The lattice parameter a, shear modulus and density of crystals of space group Pnma that contain sulfur

The 6 crystals of space group Pnma that contain sulfur in the table below were calculated with MACE-MPA-0 in MACE, and for each we give the lattice parameter a, shear modulus and density.

```
crystal  a (Å)  shear modulus (GPa)  density (g/cm³)
TlAgS     9.67                  8.6              7.4
CaOsS3    6.63                 31.8              5.8
TlSbS3    8.91                  8.6              5.5
MnAsS     9.74                  9.7              4.3
CaSO3     6.65                 27.3              2.8
Ca3GeS    7.80                 19.3              2.6
```

Broadly, where the lattice parameter a is larger, the shear modulus is lower. One exception is given by MnAsS and TlSbS3: the lattice parameter a is larger for MnAsS (9.74 Å) than for TlSbS3 (8.91 Å), while the shear modulus is higher for MnAsS (9.7 GPa) than for TlSbS3 (8.6 GPa). Averaged over the 3 crystals that contain calcium, the shear modulus is 26.1 GPa. For the remaining crystals it is 9.0 GPa.